# Maximum atomic spin moment and gap between filled and empty levels of point defects in crystals that contain sulfur

We calculate the maximum atomic spin moment and gap between filled and empty levels of 13 point defects in crystals that contain sulfur with HSE06@PBE in GPAW 26.7.0 and collect the values in the table below. All structures were relaxed with r2SCAN before these calculations.

| crystal | crystal structure | defect | max. spin moment of an atom (μB) | gap between filled and empty levels (eV) |
|---|---|---|---|---|
| Pb2SO5 | C2/m | 25% In | 0.29 | 1.2 |
| Sn2SeS3 | Imm2 | N-doped, cell of 24 atoms | 0.28 | 1.4 |
| PbSb2S3O3 | Cm | Ge-doped, cell of 27 atoms | 0.27 | 1.3 |
| LiHS | Pmc2_1 | P-doped, cell of 24 atoms | 0.29 | 1.6 |
| Na4SeSO8 | F222 | F-doped, cell of 28 atoms | 0.16 | 2.1 |
| MgCdS2O8 | Amm2 | 6.25% N | 0.27 | 3.0 |
| ZnAlGaS4 | I-4 | Bi-doped, cell of 35 atoms | 0.22 | 0.8 |
| MgCdSeS | Pmm2 | P-doped, cell of 32 atoms | 0.22 | 1.0 |
| LiInS2 | I-42d | 6.25% Sb | 0.29 | 1.0 |
| Bi2S3 | – | Sb-doped, sheet, cell of 30 atoms | 0.24 | 1.1 |
| MgS | wurtzite | 6.25% As | 0.25 | 1.2 |
| HfS2 | I-42d | Nb-doped, cell of 30 atoms | 0.52 | 0.8 |
| Mg2SeS | R3m | H interstitial, cell of 33 atoms | 0.19 | 1.6 |

The maximum atomic spin moment peaks at 0.52 μB for Nb-doped HfS2 and bottoms out at 0.16 μB for F-doped Na4SeSO8. The table reveals no clear link between the maximum atomic spin moment and the gap between filled and empty levels. Crystals that contain selenium (4 of them) reach a mean maximum atomic spin moment of 0.21 μB, against 0.29 μB for the rest.